The 6 films with (10-10) faces in the table are listed with their minimum direct gap, ionisation energy and electron affinity. These were obtained from calculations with revPBE in GPAW 26.7.0. The crystal structures had been relaxed with PBE beforehand.

```
crystal          crystal structure              film  minimum direct gap (eV)  ionisation energy (eV)  electron affinity (eV)
CdS(10-10)                wurtzite            14.6 Å                      1.5                   5.941                   4.480
GaP(10-10)                wurtzite            10.1 Å                      1.7                   5.161                   3.574
MgCd2Se3(10-10)             P6_3mc            11.3 Å                      1.5                   5.782                   4.240
C(10-10)                  P6_3/mmc  13.1 Å, H-capped                      1.9                   2.807                   0.879
InP(10-10)                wurtzite            14.6 Å                      0.9                   5.078                   4.153
BeTe(10-10)               wurtzite            13.8 Å                      3.1                   5.191                   2.079
```

The highest ionisation energy belongs to CdS(10-10) (5.941 eV), the lowest ionisation energy to C(10-10) (2.807 eV). Crystals with a higher ionisation energy mostly have a larger electron affinity as well.

An exception: BeTe(10-10), with a higher ionisation energy than InP(10-10) (5.191 eV against 5.078 eV), has an electron affinity of 2.079 eV, which is smaller than the 4.153 eV of InP(10-10). Compare GaP(10-10) and BeTe(10-10): ionisation energy 5.161 eV and 5.191 eV, electron affinity 3.574 eV and 2.079 eV. The first pair is close, the second is not.